## Maximum atomic spin moment and gap between filled and empty levels of point defects in crystals that contain hafnium

PBE calculations in CP2K 2026.2 gave the maximum atomic spin moment and gap between filled and empty levels listed here for 10 point defects in crystals that contain hafnium.

| crystal | crystal structure | defect | max. spin moment of an atom (μB) | gap between filled and empty levels (eV) |
|---|---|---|---|---|
| ZrHfSi2O8 | I-4m2 | 25% Fe | 3.24 | 0.000 |
| Hf2TiVO8 | P2/m | O vacancy (next to 1 Hf and 2 V), cell of 23 atoms | 1.85 | 0.000 |
| HfSiO4 | I4_1/amd | 25% Nb | 1.01 | 0.782 |
| ZrHf3O8 | Pmm2 | Ta-doped, cell of 24 atoms | 0.94 | 0.000 |
| ZrHfTi2O8 | Pmm2 | P-doped, cell of 24 atoms | 0.93 | 0.804 |
| HfTiO4 | Pmma | 6.25% N | 0.89 | 0.522 |
| Zr3HfO8 | Pmm2 | Ta-doped, cell of 24 atoms | 0.87 | 0.000 |
| HfTiPb2O6 | P4mm | In-doped, cell of 30 atoms | 0.72 | 0.348 |
| HfO2 | P2_1/c | P-doped, cell of 24 atoms | 0.71 | 0.762 |
| HfGe2SnO8 | I-4 | Ga-doped, cell of 48 atoms | 0.11 | 0.000 |

No clear link between maximum atomic spin moment and gap between filled and empty levels appears in these values. Ta-doped ZrHf3O8 and P-doped ZrHfTi2O8 have nearly the same maximum atomic spin moment (0.94 μB, 0.93 μB) but clearly different gaps between filled and empty levels (0.000 eV, 0.804 eV).